**Data set of single layers that contain selenium with work function and density of states near the Fermi level**

In this table, 9 single layers that contain selenium appear with their work function and density of states near the Fermi level. None of the numbers were measured. All were calculated with optB86b-vdW in VASP. For the crystal structures, a prior relaxation with PBE+D3(BJ) was used.

| crystal | work function (eV) | DOS within 0.2 eV of the Fermi level (states/eV per atom) |
|---|---|---|
| HfSnSe4 | 6.0 | 0.20 |
| W4Te7Se | 4.5 | 0.20 |
| TiSnSe2S2 | 6.0 | 0.22 |
| TiSe2 | 5.4 | 0.31 |
| TaSnSe4 | 5.4 | 0.43 |
| HfNbSe4 | 5.1 | 0.44 |
| TaSe2 | 4.8 | 0.62 |
| VSbSe4 | 5.5 | 0.69 |
| NbSe2 | 5.7 | 0.89 |

The 3 crystals that contain tin have a mean work function of 5.8 eV. For the others, the mean is 5.2 eV. No clear connection between work function and density of states near the Fermi level can be seen in these data.